Maximum atomic spin moment and maximum gap near the Fermi level for a set of point defects in crystals that contain oxygen

The following table gathers calculated maximum atomic spin moment and maximum gap near the Fermi level for 9 point defects in crystals that contain oxygen. The calculations were performed in Quantum ESPRESSO at the PBE level. The crystal structures had previously been relaxed with PBEsol.

| crystal | crystal structure | defect | max. spin moment of an atom (μB) | max. gap near the Fermi level (eV) |
|---|---|---|---|---|
| LiTaO3 | R3c | Ru-doped, cell of 40 atoms | 1.40 | 1.119 |
| TiSnO4 | Cmmm | V-doped, cell of 24 atoms | 0.76 | 1.131 |
| LiIO3 | P6_3 | 16.7% N | 0.58 | 1.849 |
| ZrTiPb2O6 | I4mm | 8.33% N | 0.49 | 1.626 |
| Ba2SrTi3O9 | Amm2 | Ti vacancy (site 1 of 3), cell of 29 atoms | 0.38 | 2.421 |
| La2O3 | P-3m1 | La vacancy, cell of 29 atoms | 0.29 | 4.020 |
| BaLi2MgAsPO8 | P3 | 16.7% Hg | 0.18 | 2.268 |
| Si2GeO6 | C2 | Bi-doped, cell of 36 atoms | 0.15 | 3.205 |
| Si3GeO8 | P-4 | B-doped, cell of 24 atoms | 0.15 | 4.859 |

The maximum gap near the Fermi level ranges from 1.119 eV for Ru-doped LiTaO3 to 4.859 eV for B-doped Si3GeO8. A larger maximum atomic spin moment tends to go with a smaller maximum gap near the Fermi level in this table. Compare LiIO3 with 16.7% N with ZrTiPb2O6 with 8.33% N. With 0.58 μB against 0.49 μB, LiIO3 with 16.7% N has a larger maximum atomic spin moment, yet its maximum gap near the Fermi level of 1.849 eV is larger than the 1.626 eV of ZrTiPb2O6 with 8.33% N. Averaged over the 3 crystals that contain titanium, the maximum gap near the Fermi level is 1.726 eV, compared with 2.887 eV for the others.